Calculated here with PET-MAD-S 1.6 in UPET: elastic constant C44, elastic constant C33 and density of 9 crystals that contain nitrogen, one row per crystal.

```
crystal    structure  C44 (GPa)  C33 (GPa)  density (g/cm³)
Hf5C2N3         R-3m        179      382.1            13.26
Ta5VN6           P-6        172      619.5            12.93
WMo2N3         P-3m1        238      580.4            11.57
HfMo5N6        P-6m2        137      512.9            10.03
ZrHfNbN3        I4mm         69      439.1             9.66
GaBiN2        P4/mmm         87      273.5             9.37
TaNb3VN5         R3m        155      332.1             9.29
Li2Pt3SN8       R-3m         60      334.4             8.21
HfGe5N8          I-4        111      224.1             6.50
```

Set side by side, elastic constant C33 and density mostly move in the same direction, a higher elastic constant C33 going with a higher density. Compared with Hf5C2N3, WMo2N3 has a higher elastic constant C33, 580.4 GPa against 382.1 GPa, and nevertheless a lower density, 11.57 g/cm³ against 13.26 g/cm³. One more exception: Li2Pt3SN8 has a higher elastic constant C33 than GaBiN2 (334.4 GPa against 273.5 GPa), and yet its density of 8.21 g/cm³ is lower than GaBiN2's 9.37 g/cm³.